# Computed values of maximum atomic spin moment and maximum gap near the Fermi level for point defects in crystals that contain nitrogen

The maximum atomic spin moment and maximum gap near the Fermi level of 11 point defects in crystals that contain nitrogen were obtained from PBEsol+D3(BJ) calculations run in SIESTA, and the results are tabulated here. Structural relaxation had been done beforehand with PBE.

```
crystal	crystal structure	defect	max. spin moment of an atom (μB)	max. gap near the Fermi level (eV)
Si5GeN8	Pm	O-doped, cell of 28 atoms	0.40	1.995
Mg4Si3SnN8	C2	Al-doped, cell of 32 atoms	0.09	2.745
NaCNO	R3m	N vacancy, cell of 31 atoms	0.63	4.256
Si3N4	I-43d	N vacancy, cell of 27 atoms	0.19	1.738
GaAl3N4	Pm	O-doped, cell of 32 atoms	0.31	2.405
Al2PN	R3m	P vacancy, +0.75% biaxial strain in the (0001) plane, cell of 27 atoms	0.33	0.404
Mg2SiGeN4	Pc	Bi-doped, cell of 32 atoms	0.28	1.364
Mg2SiSnN4	C2	Al-doped, cell of 32 atoms	0.19	2.276
Ge2SiN4	P2_1/m	C-doped, cell of 28 atoms	0.71	1.703
SiGeN2O	Cm	Ge vacancy, −1.5% biaxial strain in the (001) plane, cell of 34 atoms	0.76	2.618
Sn3N4	Fd-3m	Al-doped, cell of 28 atoms	0.12	0.333
```

The largest maximum gap near the Fermi level in the table, 4.256 eV, was found for the N vacancy in NaCNO. The smallest, 0.333 eV, was found for Al-doped Sn3N4. The maximum atomic spin moments did not follow the maximum gaps near the Fermi level in any clear way.